# Computed mean nearest-neighbour distance, electron affinity and band gap for films that contain oxygen

The following table gives the mean nearest-neighbour distance, electron affinity and band gap of 20 films that contain oxygen, as calculated with PBE in Quantum ESPRESSO 7.5.

| crystal | crystal structure | film | mean nearest-neighbour distance (Å) | electron affinity (eV) | band gap (eV) |
|---|---|---|---|---|---|
| SnSiO4(100) | Pmn2_1 | 9.0 Å | 1.820 | 5.99 | 0.34 |
| VPO4(100) | I-4 | 7.9 Å | 1.607 | 6.32 | 0.41 |
| TiSiO4(100) | Pmn2_1 | 4.2 Å | 1.715 | 6.09 | 0.54 |
| Na6Ca2HgO6(110) | – | 7 Å, Ca at the surface | 2.170 | 1.79 | 0.69 |
| MgZnO2(100) | Pmn2_1 | 9.9 Å | 1.948 | 3.65 | 2.10 |
| LiAlO2(11-20) | R-3m | 4.2 Å | 1.866 | 2.77 | 2.49 |
| GeO2(0001) | P3_121 | 7.7 Å | 1.771 | 5.57 | 2.64 |
| SiGeN2O(100) | P2_1 | 4.8 Å | 1.663 | 4.23 | 2.64 |
| TiO2(001) | P4_2/mnm | 5.9 Å | 1.798 | 4.16 | 2.72 |
| LaAgO2(11-20) | R-3m | 3.8 Å | 2.079 | 2.00 | 2.74 |
| SiGeO4(010) | P2_1/c | 8.7 Å | 1.776 | 5.56 | 2.81 |
| LaGaO3(11-20) | R-3c | 5.6 Å | 2.022 | 2.94 | 2.86 |
| TeO2(010) | P2_12_12_1 | 10.2 Å | 1.892 | 2.94 | 2.87 |
| ZrTiO4(010) | Pc | 10.0 Å | 1.896 | 4.24 | 2.92 |
| HfTiO4(001) | C2/m | 13.0 Å | 1.902 | 5.34 | 3.09 |
| LaYO3(010) | P2_1/m | 3.8 Å | 2.189 | 1.52 | 3.14 |
| SrMoO4(001) | I4_1/a | 12.2 Å | 1.916 | 3.55 | 3.63 |
| LaAlO3(100) | I4/mcm | 8.1 Å | 1.979 | 2.38 | 3.70 |
| LuTaO4(010) | Pc | 5.1 Å | 1.953 | 3.55 | 3.92 |
| SiO2(110) | rutile | 12.0 Å | 1.739 | 4.00 | 3.96 |

The mean nearest-neighbour distance ranged from 1.607 Å for VPO4(100) to 2.189 Å for LaYO3(010). Crystals with a larger electron affinity generally had a smaller mean nearest-neighbour distance. An exception to this tendency was SnSiO4(100): its electron affinity was larger than that of SiGeN2O(100) (5.99 eV against 4.23 eV), yet its mean nearest-neighbour distance was larger (1.820 Å against 1.663 Å). Another exception involved MgZnO2(100) and LiAlO2(11-20). Although MgZnO2(100) had the larger electron affinity, at 3.65 eV against 2.77 eV for LiAlO2(11-20), its mean nearest-neighbour distance of 1.948 Å was larger than the 1.866 Å found for LiAlO2(11-20).